I calculated the c-axis Drude plasma energy and phonon-limited resistivity at 300 K of 12 crystals that contain molybdenum with PBEsol, using the unnamed plane-wave code, and the values are collected below. The mean atomic mass requires no calculation beyond the formula itself.

\begin{tabular}{lrrrr}
\hline
crystal & structure & mean atomic mass (u) & c-axis Drude plasma energy (eV) & resistivity from phonons at 300 K (μΩ cm) \\
\hline
ZrMoN2 & P-6m2 & 53.80 & 3.08 & 79 \\
WMoN2 & P3m1 & 76.95 & 6.27 & 56 \\
VMoSiC & P3m1 & 46.75 & 3.49 & 53 \\
TiMo2CN2 & P-6m2 & 46.63 & 1.45 & 27 \\
NbMoGe4 & P4/mmm & 79.90 & 2.14 & 22 \\
Cu2RuMo & P4/mmm & 81.03 & 2.57 & 16 \\
WMoSi4 & P4/mmm & 65.36 & 2.86 & 14 \\
TiTa2Mo3 & P4/mmm & 116.27 & 7.28 & 12 \\
W2MoC3 & P-6m2 & 83.28 & 3.37 & 10 \\
WMo2 & P-3m1 & 125.25 & 8.32 & 5 \\
W3Mo2 & R-3m & 148.68 & 7.92 & 5 \\
NbVMo2 & P4/mmm & 83.94 & 8.17 & 5 \\
\hline
\end{tabular}

At the top of the range in c-axis Drude plasma energy is WMo2 with 8.32 eV, at the bottom TiMo2CN2 with 1.45 eV. In general, where the mean atomic mass is higher, the c-axis Drude plasma energy tends to be higher too. NbMoGe4 and VMoSiC go against this. NbMoGe4 has the higher mean atomic mass of the two (79.90 u against 46.75 u), but its c-axis Drude plasma energy of 2.14 eV is lower than the 3.49 eV of VMoSiC. Taking the 3 crystals that contain carbon separately, I get a mean c-axis Drude plasma energy of 2.77 eV. The other crystals average 5.40 eV.